**Maximum shift of a host atom and density of states near the Fermi level of point defects in crystals that contain lanthanum**

We calculated the maximum shift of a host atom and density of states near the Fermi level of 10 point defects in crystals that contain lanthanum with PBEsol, using VASP 6.6.1, and the results are collected in the following table.

```
crystal     crystal structure                                                      defect  max. shift of a host atom (Å)  DOS within 0.4 eV of the Fermi level (states/eV per atom)
BaLaMg4                 F-43m                           La interstitial, cell of 25 atoms                           1.34                                                        0.9
LaB6                    Pm-3m                            B interstitial, cell of 29 atoms                           0.77                                                        0.1
La4B2N5                  C2/m                 La vacancy (10-fold site), cell of 32 atoms                           0.29                                                        0.2
LaBi                rock salt                           Bi interstitial, cell of 33 atoms                           0.29                                                        0.4
LaCuSb2                P4/nmm           Cu-on-Sb antisite (4-fold site), cell of 32 atoms                           0.23                                                        0.3
LaAlGe                  P-6m2                            C interstitial, cell of 25 atoms                           0.17                                                        0.3
BaLaAl2Si2             P6/mmm                                Si vacancy, cell of 35 atoms                           0.13                                                        0.5
LaYTe6                      –  Te vacancy (next to 4 Te and 2 Y), sheet, cell of 31 atoms                           0.11                                                        0.2
LaSi                     Pnma                                La vacancy, cell of 31 atoms                           0.09                                                        0.8
LaNi2B2C               I4/mmm                                La vacancy, cell of 29 atoms                           0.06                                                        0.3
```

In the present data, the density of states near the Fermi level gives no reliable indication of the maximum shift of a host atom. The density of states near the Fermi level ranges from 0.1 states/eV per atom for the B interstitial in LaB6 to 0.9 states/eV per atom for the La interstitial in BaLaMg4. The 3 crystals that contain boron have a mean density of states near the Fermi level of 0.2 states/eV per atom, compared with 0.5 states/eV per atom for the remainder.